**Point defects in crystals that contain tellurium: change in volume per atom and distance to the site's neighbours**

We ran LDA calculations in CP2K for 10 point defects in crystals that contain tellurium and report their change in volume per atom and distance to the site's neighbours in the following table.

<table>
<tr><th>crystal</th><th>crystal structure</th><th>defect</th><th>change in volume (%)</th><th>mean distance to neighbours (Å)</th></tr>
<tr><td>ScGe2SbTe5</td><td>P3m1</td><td>5% Cl</td><td>-0.50</td><td>2.967</td></tr>
<tr><td>BiTe</td><td>P-3m1</td><td>Sn-doped, cell of 36 atoms</td><td>-0.55</td><td>2.946</td></tr>
<tr><td>Bi3Sb3Te8Se</td><td>Cm</td><td>Sn-doped, cell of 30 atoms</td><td>-0.74</td><td>3.098</td></tr>
<tr><td>GeSb2Te4</td><td>R3m</td><td>25% Mg</td><td>0.18</td><td>2.824</td></tr>
<tr><td>Cd2TeSe</td><td>R3m</td><td>Sb-doped, cell of 28 atoms</td><td>1.09</td><td>2.725</td></tr>
<tr><td>GaAgTe2</td><td>I-42d</td><td>25% As</td><td>-6.01</td><td>2.452</td></tr>
<tr><td>AlCdBiTe</td><td>R3m</td><td>P-doped, cell of 28 atoms</td><td>-2.36</td><td>2.438</td></tr>
<tr><td>Bi2Te3</td><td>R-3m</td><td>Ge-doped, cell of 35 atoms</td><td>-1.70</td><td>2.995</td></tr>
<tr><td>Ga2In2TeSe3</td><td>P3m1</td><td>25% Ge, −3% biaxial strain in the (0001) plane</td><td>-0.56</td><td>2.729</td></tr>
<tr><td>MgAg2SnTe4</td><td>I-42m</td><td>In-doped, cell of 40 atoms</td><td>0.66</td><td>2.824</td></tr>
</table>

Sorting by the change in volume per atom does not put the distance to the site's neighbours in any recognisable order here.